# Calculated effective electron mass and minimum direct gap for crystals that contain arsenic

The following table gives the effective electron mass and minimum direct gap of 11 crystals that contain arsenic. The values are results of PBEsol+D3(BJ) calculations carried out in GPAW. The crystal structures had been relaxed beforehand with PBEsol.

```
crystal           electron mass (mₑ)  minimum direct gap (eV)
Ga8SbAs6P (Pmm2)               0.030                      0.4
CdSiAs2 (I-42d)                0.050                      0.6
Ga5SbAs2P2 (Cm)                0.051                      0.5
Al2InAs3 (P3m1)                0.065                      0.8
CaMg2BiAs (P3m1)               0.074                      0.5
Al2In2BAs5 (Cm)                0.087                      0.3
Ga6SbAsP4 (Cm)                 0.091                      0.8
Al3InSbAs3 (Cm)                0.101                      0.9
AlInAsP (Pmm2)                 0.104                      1.0
BaCaAsI (Pmm2)                 0.311                      0.9
ZnSiAs2 (I-42d)                0.341                      1.0
```

The effective electron mass ranges from 0.030 mₑ for Ga8SbAs6P to 0.341 mₑ for ZnSiAs2. On the whole, the effective electron mass is larger where the minimum direct gap is larger. The tendency fails for CdSiAs2 relative to Al2In2BAs5: the minimum direct gap is larger for CdSiAs2 (0.6 eV, as against 0.3 eV), whereas the effective electron mass is smaller (0.050 mₑ, as against 0.087 mₑ).